For 9 nickel-doped crystals, the distance to the site's neighbours, substitution energy and gap between filled and empty levels were calculated with PBEsol, using the unnamed plane-wave code, and are collected in the following table.

\begin{tabular}{lrrrrr}
\hline
crystal & crystal structure & defect & mean distance to neighbours (Å) & substitution energy (eV) & gap between filled and empty levels (eV) \\
\hline
AlN & zinc blende & Ni-doped, cell of 54 atoms & 1.93 & 5.158 & 0.67 \\
GaN & wurtzite & Ni-doped, cell of 36 atoms & 1.94 & 3.396 & 0.58 \\
Li6BrClO2 & P4/mmm & Ni-doped, cell of 30 atoms & 1.94 & 3.292 & 0.23 \\
MgZnCdO3 & Cm & Ni-doped, cell of 36 atoms & 1.94 & 2.408 & 0.00 \\
MgAl2O4 & Cmcm & Ni-doped, cell of 70 atoms & 1.96 & 5.920 & 0.62 \\
MgO & rock salt & Ni-doped, cell of 54 atoms & 2.11 & 4.314 & 1.77 \\
CuInS2 & P-4m2 & Ni-doped, cell of 32 atoms & 2.21 & 0.593 & 0.00 \\
MgGeAs2 & I-42d & Ni-doped, cell of 32 atoms & 2.26 & 1.451 & 0.00 \\
NbCoTe2 & – & Ni-doped, sheet, cell of 32 atoms & 2.63 & -0.311 & 0.00 \\
\hline
\end{tabular}

A tendency can be seen for the substitution energy to be higher where the gap between filled and empty levels is larger. An exception is seen with Ni-doped MgO and Ni-doped MgAl2O4: Ni-doped MgO has the larger gap between filled and empty levels (1.77 eV against 0.62 eV), yet its substitution energy (4.314 eV) is lower than that of Ni-doped MgAl2O4 (5.920 eV).